# Density, volume per atom, density of states near the Fermi level and lattice parameter c for crystals of space group Cmmm that contain aluminium

Here we look at 7 crystals of space group Cmmm that contain aluminium. Their density, volume per atom, density of states near the Fermi level and lattice parameter c were calculated with r2SCAN-L, using VASP 6.6.1, and are collected in the table.

| crystal | density (g/cm³) | volume per atom (Å³) | DOS within 0.2 eV of the Fermi level (states/eV per atom) | c (Å) |
|---|---|---|---|---|
| VAl | 4.62 | 14.00 | 0.627 | 4.02 |
| AlWS4 | 4.95 | 18.97 | 0.601 | 3.43 |
| Al4Ni3Cu | 5.98 | 12.06 | 0.323 | 2.90 |
| Al4Ni3Ag | 6.31 | 12.88 | 0.325 | 2.82 |
| AlWSe4 | 6.45 | 22.59 | 0.688 | 3.62 |
| AlWO4 | 7.62 | 9.99 | 0.173 | 2.84 |
| Al4Ni3Pt | 7.96 | 12.50 | 0.384 | 2.91 |

Of the crystals in the table, VAl has the largest lattice parameter c, 4.02 Å, and Al4Ni3Ag the smallest, 2.82 Å. As a rule, the lattice parameter c and the density of states near the Fermi level rise together here, although the rule need not hold for every pair. A case that runs against it is VAl, whose lattice parameter c of 4.02 Å exceeds the 3.62 Å of AlWSe4, while its density of states near the Fermi level of 0.627 states/eV per atom is lower than the value for AlWSe4, 0.688 states/eV per atom.